Crystals that contain hafnium: formation energy and mean nearest-neighbour distance

This table holds calculated formation energy and mean nearest-neighbour distance for 11 crystals that contain hafnium. The method is PBEsol, and the program is the unnamed code.

```
crystal                formation energy (eV/atom)  mean nearest-neighbour distance (Å)
Zr3HfSe8 (Pmmm)                             −1.03                                 2.75
Zr2Hf2SnSe10 (R-3m)                         −0.89                                 2.70
ZrHf5Ni3Pt3Ge6 (Pmm2)                       −0.88                                 2.57
ZrHf3N4 (C2/m)                              −1.89                                 2.24
Sr3ZrHf2O9 (P4/mmm)                         −3.36                                 2.22
HfNb2Mo3N6 (P-62m)                          −0.96                                 2.18
Hf3W5N8 (Pmm2)                              −0.83                                 2.16
Hf3Al3C5 (P6_3/mmc)                         −0.62                                 2.12
Hf2SiN4 (P-3m1)                             −0.99                                 1.88
HfTiV2O8 (Cm)                               −2.82                                 1.84
HfSi3Ge2Sn2O16 (Pmm2)                       −2.23                                 1.84
```

In this table the mean nearest-neighbour distance and the formation energy show no clear relation. Averaged over the 3 crystals that contain oxygen, the formation energy is −2.80 eV/atom. Over the remaining ones it is −1.01 eV/atom. ZrHf3N4 (mean nearest-neighbour distance 2.24 Å) and Sr3ZrHf2O9 (mean nearest-neighbour distance 2.22 Å) are nearly level in mean nearest-neighbour distance. In formation energy they differ clearly, −1.89 eV/atom against −3.36 eV/atom.